# Results for point defects in crystals that contain arsenic: outward shift of the neighbours and defect formation energy

The following values of outward shift of the neighbours and defect formation energy were obtained from PET-OMat-S calculations in UPET for 7 point defects in crystals that contain arsenic.

```
crystal,crystal structure,defect,mean outward shift of neighbours (Å),defect formation energy (eV)
FeAs2,Pnnm,"As-on-Fe antisite, cell of 24 atoms",0.2,3.4
InAs,Imm2,"In-on-As antisite, +2.25% biaxial strain in the (110) plane, cell of 32 atoms",0.1,2.2
GaInAsP,C222,"In-on-Ga antisite, −2.4% biaxial strain in the (110) plane, cell of 32 atoms",0.1,0.4
LiMnAs,P4/nmm,"Li-on-Mn antisite, cell of 24 atoms",0.1,-0.7
Ca3In2As4,Pnnm,"Ca vacancy (10-fold site), cell of 35 atoms",0.0,3.7
Ga2InAsP2,Imm2,"Ga-on-In antisite, cell of 30 atoms",-0.1,-0.3
AlInAs2,Pmn2_1,"Al vacancy, cell of 31 atoms",-0.2,3.6
```

In this set of crystals, the defect formation energy does not follow the outward shift of the neighbours in any recognizable way. The largest outward shift of the neighbours in the table belongs to the As-on-Fe antisite in FeAs2, at 0.2 Å, and the smallest to the Al vacancy in AlInAs2, at −0.2 Å.